### Calculated maximum gap near the Fermi level and maximum atomic spin moment of point defects in crystals that contain chlorine

The table lists maximum gap near the Fermi level and maximum atomic spin moment for 11 point defects in crystals that contain chlorine, calculated with PBEsol in GPAW 26.7.0.

```
crystal,crystal structure,defect,max. gap near the Fermi level (eV),max. spin moment of an atom (μB)
Rb2AgMoCl6,Fm-3m,"Se-doped, cell of 30 atoms",0.6,2.285
CsRbSCl6,F-43m,"V-doped, cell of 36 atoms",1.0,0.978
LiCl,Immm,"Zn-doped, +1.5% biaxial strain in the (110) plane, cell of 54 atoms",3.6,0.422
Cs2PdCl4,P4/mmm,"In-doped, cell of 28 atoms",1.4,0.220
RbKTiCl6,F-43m,"Rb interstitial, cell of 37 atoms",2.2,0.213
RbCl,rock salt,"Cl interstitial, cell of 33 atoms",4.3,0.193
NaClO3,P2_1/m,"Se-doped, cell of 30 atoms",4.2,0.163
MgCdCl4,–,"Mg vacancy, sheet, cell of 23 atoms",4.3,0.112
CdCl2,–,"Cd vacancy, sheet, cell of 35 atoms",4.0,0.086
NaClO4,Cmcm,"Na vacancy, cell of 35 atoms",5.7,0.049
BaHCl,P4/nmm,"H vacancy, cell of 23 atoms",2.7,0.029
```

Of all entries, the H vacancy in BaHCl shows the smallest maximum atomic spin moment, 0.029 μB, and Se-doped Rb2AgMoCl6 the largest maximum atomic spin moment, 2.285 μB. Sorting by maximum atomic spin moment roughly reverses the order by maximum gap near the Fermi level: the larger the maximum atomic spin moment, the smaller the maximum gap near the Fermi level, on the whole. Compare the Cl interstitial in RbCl with the H vacancy in BaHCl: the maximum atomic spin moment of the Cl interstitial in RbCl is larger at 0.193 μB (against 0.029 μB), but its maximum gap near the Fermi level of 4.3 eV is larger than the 2.7 eV of the H vacancy in BaHCl. Of the crystals listed, 4 contain rubidium. Their mean maximum atomic spin moment is 0.917 μB, that of the others 0.154 μB.